**Longitudinal speed of sound and Young's modulus of crystals of space group P3m1**

Below you will find 10 crystals of space group P3m1 with their longitudinal speed of sound and Young's modulus, all of them computed with PET-MAD-S 1.6 in UPET.

```
crystal     longitudinal speed of sound (km/s)  Young's modulus (GPa)
Sc2AlGa3N6                                8.55                    347
NaAgBr2                                   3.15                     32
CdHg2S3                                   3.33                     34
Al3As2P                                   6.24                    105
GeSn3C2                                   4.84                    117
Cd4TeSe2S                                 3.53                     42
Zn4TeSe2S                                 4.36                     74
Si3Ge2PbC2                                5.25                    117
Hg4TeSe2S                                 2.85                     36
KNa3Au8                                   3.07                     68
```

Crystals with a higher longitudinal speed of sound mostly have a higher Young's modulus as well. Compare NaAgBr2 and Hg4TeSe2S: the longitudinal speed of sound is higher for NaAgBr2 (3.15 km/s, against 2.85 km/s), but the Young's modulus is lower (32 GPa, against 36 GPa). Sc2AlGa3N6 has the highest longitudinal speed of sound in the table, 8.55 km/s, and Hg4TeSe2S the lowest, 2.85 km/s.